The following table gives calculated values for 14 point defects in crystals that contain nitrogen. The density of states near the Fermi level, maximum shift of a host atom and defect formation energy were computed with PBEsol, and all runs were performed with the unnamed code.

```json
[
  {"crystal": "Hf3N2", "crystal structure": "R-3m", "defect": "Hf vacancy (6-fold site), cell of 34 atoms", "DOS within 0.4 eV of the Fermi level (states/eV per atom)": 0.488, "max. shift of a host atom (Å)": 0.111, "defect formation energy (eV)": 1.03},
  {"crystal": "ScHf6N8", "crystal structure": "Fm-3m", "defect": "O interstitial, cell of 31 atoms", "DOS within 0.4 eV of the Fermi level (states/eV per atom)": 0.145, "max. shift of a host atom (Å)": 0.180, "defect formation energy (eV)": 0.74},
  {"crystal": "Ga5PN4", "crystal structure": "R3m", "defect": "Ga interstitial, cell of 31 atoms", "DOS within 0.4 eV of the Fermi level (states/eV per atom)": 0.119, "max. shift of a host atom (Å)": 1.506, "defect formation energy (eV)": 3.96},
  {"crystal": "InN", "crystal structure": "rock salt", "defect": "Co interstitial, cell of 33 atoms", "DOS within 0.4 eV of the Fermi level (states/eV per atom)": 0.221, "max. shift of a host atom (Å)": 0.339, "defect formation energy (eV)": 3.81},
  {"crystal": "Zr3CN", "crystal structure": "R-3", "defect": "C-on-N antisite, cell of 30 atoms", "DOS within 0.4 eV of the Fermi level (states/eV per atom)": 0.608, "max. shift of a host atom (Å)": 0.030, "defect formation energy (eV)": 2.22},
  {"crystal": "ZrHfTiN3", "crystal structure": "P3m1", "defect": "Zr vacancy, cell of 23 atoms", "DOS within 0.4 eV of the Fermi level (states/eV per atom)": 0.315, "max. shift of a host atom (Å)": 0.111, "defect formation energy (eV)": 3.15},
  {"crystal": "ZrHfTi2N4", "crystal structure": "C2/m", "defect": "N vacancy (next to 2 Hf, 3 Ti and 1 Zr), cell of 31 atoms", "DOS within 0.4 eV of the Fermi level (states/eV per atom)": 0.390, "max. shift of a host atom (Å)": 0.114, "defect formation energy (eV)": 3.07},
  {"crystal": "TiTaCN", "crystal structure": "R3m", "defect": "C interstitial, cell of 29 atoms", "DOS within 0.4 eV of the Fermi level (states/eV per atom)": 0.341, "max. shift of a host atom (Å)": 0.388, "defect formation energy (eV)": 4.91},
  {"crystal": "ZrHf3Nb4N8", "crystal structure": "P-6m2", "defect": "Zr-on-Hf antisite, cell of 32 atoms", "DOS within 0.4 eV of the Fermi level (states/eV per atom)": 0.361, "max. shift of a host atom (Å)": 0.018, "defect formation energy (eV)": -0.12},
  {"crystal": "Th2SbN2", "crystal structure": "I4/mmm", "defect": "Th interstitial, −2% biaxial strain in the (001) plane, cell of 26 atoms", "DOS within 0.4 eV of the Fermi level (states/eV per atom)": 0.245, "max. shift of a host atom (Å)": 0.629, "defect formation energy (eV)": 4.64},
  {"crystal": "Zr3NbN4", "crystal structure": "Cmmm", "defect": "Zr vacancy (site 1 of 2), cell of 31 atoms", "DOS within 0.4 eV of the Fermi level (states/eV per atom)": 0.289, "max. shift of a host atom (Å)": 0.140, "defect formation energy (eV)": 3.04},
  {"crystal": "TaNb3N4", "crystal structure": "Imm2", "defect": "Nb vacancy (site 2 of 2), cell of 31 atoms", "DOS within 0.4 eV of the Fermi level (states/eV per atom)": 0.262, "max. shift of a host atom (Å)": 0.067, "defect formation energy (eV)": 2.21},
  {"crystal": "Ti6CN5", "crystal structure": "C2/m", "defect": "Ti vacancy (next to 2 C and 4 N), cell of 23 atoms", "DOS within 0.4 eV of the Fermi level (states/eV per atom)": 0.317, "max. shift of a host atom (Å)": 0.082, "defect formation energy (eV)": 5.10},
  {"crystal": "WMoN2", "crystal structure": "Pmm2", "defect": "N vacancy (next to 2 Mo and 4 W), cell of 31 atoms", "DOS within 0.4 eV of the Fermi level (states/eV per atom)": 0.468, "max. shift of a host atom (Å)": 0.035, "defect formation energy (eV)": 0.38}
]
```

The largest maximum shift of a host atom in the table belongs to the Ga interstitial in Ga5PN4 (1.506 Å), the smallest to the Zr-on-Hf antisite in ZrHf3Nb4N8 (0.018 Å). Where the maximum shift of a host atom is larger, the density of states near the Fermi level is usually lower.

One departure from the trend concerns the N vacancy in ZrHfTi2N4 and the Nb vacancy in TaNb3N4. With a maximum shift of a host atom of 0.114 Å, the N vacancy in ZrHfTi2N4 lies above the Nb vacancy in TaNb3N4 at 0.067 Å, but its density of states near the Fermi level, 0.390 states/eV per atom, is higher than that of the Nb vacancy in TaNb3N4, 0.262 states/eV per atom. Likewise, the Hf vacancy in Hf3N2 has a larger maximum shift of a host atom than the Zr-on-Hf antisite in ZrHf3Nb4N8 (0.111 Å and 0.018 Å, respectively), while the density of states near the Fermi level of the Hf vacancy in Hf3N2, 0.488 states/eV per atom, is higher than the value of 0.361 states/eV per atom found for the Zr-on-Hf antisite in ZrHf3Nb4N8. The defects are neutral, and their energies refer to atoms exchanged with the pure elements.